Calculations with PBE, run in GPAW, supplied the work function, surface energy and density of states near the Fermi level of the 12 films that contain cadmium collected in the table below.

```
crystal            crystal structure    film  work function (eV)  surface energy (J/m²)  DOS within 0.2 eV of the Fermi level (states/eV per atom)
MnCdTe2(11-20)                 P-3m1   6.4 Å               4.803                    0.4                                                       0.31
CdSnTe2(11-20)                  R-3m   6.7 Å               4.574                    0.3                                                       0.34
HfCdAu2Sn2(11-20)                R3m   6.9 Å               4.369                    0.9                                                       0.67
SrAlCdSi2(11-20)                P3m1   4.3 Å               4.091                    0.7                                                       1.05
ZrCdCu2(110)                 Heusler   9.1 Å               4.046                    1.5                                                       0.57
Li2CdSiGe2(11-20)                R3m   6.5 Å               3.983                    0.4                                                       0.38
MgCd3(111)                Cu3Au type   7.7 Å               3.941                    0.4                                                       0.53
YCd2(11-20)                   P6/mmm   7.4 Å               3.912                    1.0                                                       1.24
Al2Cd(100)                    I4/mmm   9.1 Å               3.903                    0.6                                                       0.38
Mg3Cd(0001)                 P6_3/mmc  10.2 Å               3.893                    0.6                                                       0.47
MgCd(110)                       Pmma   4.1 Å               3.616                    0.7                                                       0.50
CaZnCd(010)                     Ima2   8.0 Å               2.945                    0.8                                                       0.72
```

The density of states near the Fermi level spans a range from 0.31 states/eV per atom for MnCdTe2(11-20) up to 1.24 states/eV per atom for YCd2(11-20). In most cases, the crystals with the higher surface energy are also the ones with the higher density of states near the Fermi level. ZrCdCu2(110) and SrAlCdSi2(11-20) go against the tendency: ZrCdCu2(110) has the higher surface energy of the two (1.5 J/m² against 0.7 J/m²), while its density of states near the Fermi level is lower (0.57 states/eV per atom against 1.05 states/eV per atom).